Calculated density and Young's modulus: crystals that contain oxygen

The density and Young's modulus in the following table are calculated values. They were obtained with PBEsol in GPAW 26.7.0 for 8 crystals that contain oxygen.

```
crystal,density (g/cm³),Young's modulus (GPa)
K2Y2S3O (Pm),3.29,68.2
ScInO3 (P3m1),5.93,114.5
MgO (zinc blende),2.79,120.4
Mg3ZnS2O2 (Cmmm),3.54,155.2
SnO2 (Pbcn),7.03,216.8
BaSrHfTiO6 (I-4),6.91,248.7
BaGeO3 (cubic perovskite),7.11,291.9
WTeO6 (P4/mmm),6.27,337.0
```

The density and the Young's modulus tend to move together in this table, although not every pair of crystals follows the pattern. Not every pair fits. Take SnO2 (density 7.03 g/cm³, Young's modulus 216.8 GPa) and WTeO6 (density 6.27 g/cm³, Young's modulus 337.0 GPa): SnO2 has the higher density, yet its Young's modulus is lower.